Results for crystals that contain nitrogen: maximum zone-centre phonon frequency without LO shift and transverse speed of sound

We calculated the maximum zone-centre phonon frequency without LO shift and transverse speed of sound of 14 crystals that contain nitrogen with SevenNet-l3i5, using SevenNet. The results are collected in the table.

```json
[
  {"crystal": "Zr4HfN5", "structure": "R-3m", "max. phonon at Γ, no LO shift (cm⁻¹)": 480.43, "transverse speed of sound (km/s)": 3.830},
  {"crystal": "Zr2HfN3", "structure": "P-3m1", "max. phonon at Γ, no LO shift (cm⁻¹)": 487.29, "transverse speed of sound (km/s)": 3.667},
  {"crystal": "ZrHfWN3", "structure": "P3m1", "max. phonon at Γ, no LO shift (cm⁻¹)": 509.37, "transverse speed of sound (km/s)": 2.438},
  {"crystal": "VMo2N3", "structure": "R32", "max. phonon at Γ, no LO shift (cm⁻¹)": 521.75, "transverse speed of sound (km/s)": 3.745},
  {"crystal": "YScInN3", "structure": "Imm2", "max. phonon at Γ, no LO shift (cm⁻¹)": 525.34, "transverse speed of sound (km/s)": 3.796},
  {"crystal": "Zr2HfTiN4", "structure": "Pmm2", "max. phonon at Γ, no LO shift (cm⁻¹)": 537.88, "transverse speed of sound (km/s)": 3.890},
  {"crystal": "Y6ScAlN8", "structure": "C2/m", "max. phonon at Γ, no LO shift (cm⁻¹)": 585.98, "transverse speed of sound (km/s)": 4.155},
  {"crystal": "Ti2NbCN2", "structure": "P3m1", "max. phonon at Γ, no LO shift (cm⁻¹)": 587.37, "transverse speed of sound (km/s)": 4.791},
  {"crystal": "Y4AlN5", "structure": "R-3m", "max. phonon at Γ, no LO shift (cm⁻¹)": 609.45, "transverse speed of sound (km/s)": 3.706},
  {"crystal": "Nb5C2N3", "structure": "R-3m", "max. phonon at Γ, no LO shift (cm⁻¹)": 615.30, "transverse speed of sound (km/s)": 3.722},
  {"crystal": "ZnSnN2", "structure": "P2_1/c", "max. phonon at Γ, no LO shift (cm⁻¹)": 628.47, "transverse speed of sound (km/s)": 2.835},
  {"crystal": "Sc2Al2InN5", "structure": "C2/m", "max. phonon at Γ, no LO shift (cm⁻¹)": 697.24, "transverse speed of sound (km/s)": 4.374},
  {"crystal": "AlGa5N6", "structure": "Cm", "max. phonon at Γ, no LO shift (cm⁻¹)": 708.46, "transverse speed of sound (km/s)": 4.206},
  {"crystal": "GeSn2N4", "structure": "P2_1/m", "max. phonon at Γ, no LO shift (cm⁻¹)": 783.96, "transverse speed of sound (km/s)": 2.708}
]
```

The transverse speed of sound does not follow the maximum zone-centre phonon frequency without LO shift in any clear way here. The 4 crystals that contain zirconium have a mean maximum zone-centre phonon frequency without LO shift of 503.74 cm⁻¹. For the others, the mean is 626.33 cm⁻¹.